**Calculated density of states near the Fermi level, density and Fermi velocity of crystals of space group P3m1**

The density of states near the Fermi level, density and Fermi velocity of 9 crystals of space group P3m1 are shown below. They were computed with GPAW at the PBE level.

| crystal | DOS within 0.2 eV of the Fermi level (states/eV per atom) | density (g/cm³) | mean Fermi velocity (×10⁵ m/s) |
|---|---|---|---|
| TaNbW | 0.984 | 14.124 | 4.9 |
| NbWC | 0.365 | 12.019 | 6.2 |
| TaCrCo | 0.880 | 11.559 | 2.7 |
| PdPtSbAs | 0.552 | 10.476 | 6.1 |
| InAuPdSb | 0.360 | 10.184 | 8.3 |
| InCuAg2 | 0.268 | 9.101 | 10.4 |
| NbCrC | 0.492 | 7.236 | 3.7 |
| Al2CuAg | 0.279 | 5.983 | 8.6 |
| GaCdGeH | 0.251 | 5.680 | 9.3 |

Crystals with a higher density of states near the Fermi level mostly have a higher density as well. Compare PdPtSbAs and NbWC. The density of states near the Fermi level is 0.552 states/eV per atom for PdPtSbAs and 0.365 states/eV per atom for NbWC. The density is 10.476 g/cm³ for PdPtSbAs and 12.019 g/cm³ for NbWC. So PdPtSbAs has the higher density of states near the Fermi level but the lower density. NbCrC and InAuPdSb likewise depart from the pattern. Although NbCrC has a higher density of states near the Fermi level (0.492 states/eV per atom versus 0.360 states/eV per atom), its density is lower (7.236 g/cm³ versus 10.184 g/cm³). These calculations do not tell whether each crystal can be made. Some are known only on paper.